## Tabulated mean nearest-neighbour distance, density and net spin moment per atom of crystals of space group P4/mmm

Listed below are 8 crystals of space group P4/mmm together with their mean nearest-neighbour distance, density and net spin moment per atom, as calculated with PBEsol using GPAW 26.7.0. The mean atomic mass in the table is not a calculated result but follows directly from the chemical formula.

| crystal | mean nearest-neighbour distance (Å) | mean atomic mass (u) | density (g/cm³) | net moment per atom (μB) |
|---|---|---|---|---|
| CsTiI2Cl | 2.896 | 94.0 | 4.7 | 0.40 |
| Co6WMo | 2.507 | 79.2 | 11.7 | 0.13 |
| Mn2ZnPd | 2.602 | 70.4 | 8.5 | 0.00 |
| NbZn2Fe | 2.611 | 69.9 | 8.3 | 0.61 |
| Co2Cu | 2.345 | 60.5 | 7.7 | 1.18 |
| Fe13Co3 | 2.432 | 56.4 | 8.4 | 2.25 |
| Ba2FeTeO6 | 2.202 | 55.4 | 6.7 | 0.42 |
| La3TiAl2O9 | 2.053 | 44.2 | 6.5 | 0.05 |

The net spin moment per atom and the mean atomic mass show no clear relation in this table. A mean net spin moment per atom of 1.19 μB is found for the 3 crystals that contain cobalt, compared with 0.30 μB for the rest.